### Mean nearest-neighbour distance and density of crystals that contain ruthenium

We calculated the mean nearest-neighbour distance and density of 9 crystals that contain ruthenium. The method was PET-OMAD-S+D3(BJ), and the runs were done in UPET. The mean atomic mass is given by the composition. The calculations do not produce it.

| crystal | structure | mean atomic mass (u) | mean nearest-neighbour distance (Å) | density (g/cm³) |
|---|---|---|---|---|
| RuO4 | C2/c | 33.0 | 1.6892 | 3.691 |
| SrRu2O6 | P-31m | 42.9 | 1.9855 | 5.421 |
| Sr6ZnRu2O12 | C2/m | 46.9 | 2.0755 | 5.904 |
| RuS2 | Pnnm | 55.1 | 2.2357 | 6.273 |
| RuS2 | Pa-3 | 55.1 | 2.2233 | 6.484 |
| RuAs2 | Pnnm | 83.6 | 2.4136 | 8.634 |
| ZrRuN2 | R-3m | 55.1 | 2.1569 | 9.034 |
| Ru4Si3Ge | R3 | 70.1 | 2.3853 | 9.132 |
| Ru2SiGe | P2_1 | 75.7 | 2.4008 | 9.652 |

Put the density next to the mean atomic mass. Where the density is higher, the mean atomic mass is mostly higher as well. Not every pair follows this. For Ru4Si3Ge, the density is 9.132 g/cm³, above the 8.634 g/cm³ of RuAs2. But the mean atomic mass of Ru4Si3Ge is 70.1 u, which is lower than the 83.6 u of RuAs2. Compare RuAs2 with Ru4Si3Ge. The atoms of RuAs2 weigh more on average. But they have more room each: 16.086 Å³ versus 12.755 Å³. Since density is mass per atom over volume per atom, that volume wins out. So RuAs2 ends up less dense. Group the crystals. The 3 that contain oxygen have a mean density of 5.005 g/cm³. The remaining ones have a mean of 8.201 g/cm³. In the table, Ru2SiGe has the highest density. That value is 9.652 g/cm³. At the other end sits RuO4, with 3.691 g/cm³.